Here are 11 crystals that contain phosphorus. We calculated their band gaps with r2SCAN+D3(BJ), using GPAW. We didn't relax the structures in this step. They'd been relaxed with PBE before. Don't count the mean atomic mass as a result. It comes from the formula alone.

| crystal | structure | mean atomic mass (u) | band gap (eV) |
|---|---|---|---|
| GaInP6O18 | P1 | 25 | 5.289 |
| Al2AsP | P3m1 | 40 | 1.963 |
| Ga2AsP | P3m1 | 61 | 1.093 |
| Al2Ga2As2PN | Cm | 49 | 0.840 |
| GaBP2 | R3m | 36 | 0.715 |
| Ga4In4As3P5 | Cm | 70 | 0.678 |
| In6AsP5 | P3m1 | 77 | 0.597 |
| Si3P4 | P6_3 | 30 | 0.444 |
| GaIn2As2P | I-4m2 | 80 | 0.287 |
| In2AsP | P3m1 | 84 | 0.277 |
| Ga2SbP | P3m1 | 73 | 0.000 |

For the band gap, the two ends are GaInP6O18 at 5.289 eV and Ga2SbP at 0.000 eV. The mean atomic mass and the band gap mostly pull in opposite directions. The crystals with the higher mean atomic mass tend to have the smaller band gap. The trend isn't perfect. Compare Ga2AsP with Si3P4. Mean atomic mass: 61 u and 30 u. Band gap: 1.093 eV and 0.444 eV. So Ga2AsP has the higher mean atomic mass, but its band gap is larger. Look at Al2AsP 1.963 eV, Ga2AsP 1.093 eV, In2AsP 0.277 eV. One element walking down its group. The band gap keeps going down.